Using Quantum ESPRESSO 7.5 with PBE+D3(BJ), the volume per atom, formation energy and effective hole mass were calculated for 6 crystals that contain hydrogen, and the table below gives the values. The mean atomic mass follows from the chemical formula alone and is not a result of the calculations.

```
crystal   structure  volume per atom (Å³)  mean atomic mass (u)  formation energy (eV/atom)  hole mass (mₑ)
LiPH2O2        C2/m                  12.1                    12                      -1.386            3.45
CaH2O2        P-3m1                  10.6                    15                      -1.955            1.27
CdH2O2        P-3m1                  10.0                    29                      -1.067            1.17
CaMgH4O4       C2/m                   9.3                    13                      -1.846            1.36
Mg4H2O5       P-3m1                   8.6                    16                      -2.334            1.08
MgH2O2        P-3m1                   8.0                    12                      -1.785            1.30
```

On the whole, a higher mean atomic mass goes with a smaller effective hole mass in this table. Against this trend, CdH2O2 has a higher mean atomic mass than Mg4H2O5 (29 u and 16 u), but an effective hole mass that is larger, 1.17 mₑ as opposed to 1.08 mₑ.